Crystals that contain rhodium: calculated degree of spin polarisation near the Fermi level and maximum atomic spin moment

For 10 crystals that contain rhodium, we calculated the degree of spin polarisation near the Fermi level and maximum atomic spin moment with LDA, using GPAW, and collect the results in the following table. All structures were taken from an earlier relaxation with PBE. No calculation is needed for the mean atomic mass, which follows from the formula.

| crystal | structure | degree of spin polarisation (%) | mean atomic mass (u) | max. spin moment of an atom (μB) |
|---|---|---|---|---|
| Co3Rh2Ru | P3m1 | 8 | 80.6 | 1.686 |
| Co2NiRh | P3m1 | 33 | 69.9 | 1.733 |
| CoRh | C2/m | 0 | 80.9 | 1.506 |
| Fe3RhN | Pm-3m | 19 | 56.9 | 2.368 |
| Al4CoRhIr2 | P4/mmm | 10 | 81.8 | 0.287 |
| Co3Rh | Cmmm | 47 | 69.9 | 1.814 |
| CoRh | P3m1 | 9 | 80.9 | 1.660 |
| Co2NiRh | Pmm2 | 34 | 69.9 | 1.810 |
| CuRh2 | I4/mcm | 5 | 89.8 | 0.606 |
| NiCuRh | I4mm | 17 | 75.0 | 0.397 |

- Looking down the table, one sees that the degree of spin polarisation near the Fermi level mostly runs opposite to the mean atomic mass: crystals with a higher mean atomic mass usually have a lower degree of spin polarisation near the Fermi level.
- Al4CoRhIr2 is an exception to this trend: its mean atomic mass is higher than that of Co3Rh2Ru (81.8 u against 80.6 u), yet its degree of spin polarisation near the Fermi level is higher (10 % against 8 %).
- The degree of spin polarisation near the Fermi level is highest for Co3Rh (47 %) and lowest for CoRh (C2/m) (0 %).